Using the chgnet package at the CHGNet 0.3.0 level, the change in volume per atom and distance to the site's neighbours were obtained for 13 point defects in crystals that contain niobium. They are listed below.

```
crystal     crystal structure                      defect  change in volume (%)  mean distance to neighbours (Å)
NbSi2BiO8               I-4m2   B-doped, cell of 36 atoms                 -0.58                            1.718
Ba3SrNb2O9              P-3m1   W-doped, cell of 30 atoms                 -1.38                            1.915
Hf2Ti3NbN6               C2/m                     8.33% C                  0.60                            2.196
TiTaNb2C4                P4mm   W-doped, cell of 32 atoms                 -0.61                            2.206
Nb4CN3                   Cmmm                     8.33% B                  0.59                            2.293
Hf2TiNb3N6               P3m1                     16.7% O                  0.29                            2.308
TaNbN2                  P-3m1                     4.17% O                  0.27                            2.323
HfNbCN                 P4/mmm                     12.5% P                  2.98                            2.470
NbP                    I4_1md  As-doped, cell of 36 atoms                  0.52                            2.603
TaNbAsP                  Imm2  Zr-doped, cell of 36 atoms                  0.89                            2.662
NbAl10W                  P312                      10% Cd                  4.49                            2.919
Nb3Ge                   Pm-3n                    12.5% Bi                  1.64                            3.009
Nb3Al                   Pm-3n                    8.33% Zr                  1.56                            3.065
```

The distance to the site's neighbours ranges from 1.718 Å for B-doped NbSi2BiO8 to 3.065 Å for Nb3Al with 8.33% Zr. The distance to the site's neighbours and the change in volume per atom tend to rise together. Compare TaNbN2 with 4.17% O with Hf2Ti3NbN6 with 8.33% C: the distance to the site's neighbours is 2.323 Å and 2.196 Å respectively, so TaNbN2 with 4.17% O has the larger distance to the site's neighbours, yet its change in volume per atom is smaller (0.27 % against 0.60 %).